Computed band gap, formation energy and volume per atom for crystals of space group Cm that contain selenium

Listed below are 14 crystals of space group Cm that contain selenium together with their band gap, formation energy and volume per atom, as calculated with PBE using the unnamed plane-wave code. The mean atomic mass requires no calculation, since it is determined by the formula alone.

| crystal | mean atomic mass (u) | band gap (eV) | formation energy (eV/atom) | volume per atom (Å³) |
|---|---|---|---|---|
| ZnBe3TeSe2S | 51.25 | 1.755 | -0.663 | 19.354 |
| AlGaIn2Se6 | 80.02 | 0.515 | -0.550 | 25.353 |
| Pt3Te4Se2 | 139.29 | 0.000 | -0.373 | 24.707 |
| Zn5HgSe2S4 | 67.81 | 0.810 | -0.658 | 22.254 |
| Mg3Zn2HgSe2S4 | 57.54 | 1.269 | -0.956 | 23.813 |
| SnPb3TeSe3 | 138.10 | 0.000 | -0.477 | 31.483 |
| Bi2Sb2Te5Se | 137.85 | 0.439 | -0.200 | 34.732 |
| ZnCd4Hg3Se8 | 109.28 | 0.000 | -0.473 | 29.249 |
| InAgHg2Se4 | 117.47 | 0.000 | -0.306 | 29.886 |
| Zn7HgSe2S6 | 63.03 | 1.177 | -0.693 | 21.769 |
| InCd2AgSe4 | 95.42 | 0.000 | -0.511 | 29.425 |
| Hf3SnTeSe2S5 | 91.67 | 0.000 | -1.094 | 25.674 |
| MgZn3Cd2Hg2Se8 | 92.39 | 0.417 | -0.618 | 27.138 |
| Zn3Cd4HgSe8 | 92.38 | 0.429 | -0.593 | 27.356 |

In general, a larger band gap goes with a lower mean atomic mass, although the trend is not strict. One counterexample is Bi2Sb2Te5Se, whose band gap of 0.439 eV is larger than that of Hf3SnTeSe2S5 (0.000 eV). Its mean atomic mass of 137.85 u is nevertheless higher than the 91.67 u found for Hf3SnTeSe2S5. Splitting the table by whether the crystals contain sulfur gives a mean band gap of 1.002 eV for those 5 and 0.200 eV for the rest.

Whether each of these crystals can actually be made is not established by such calculations. Some are known only on paper.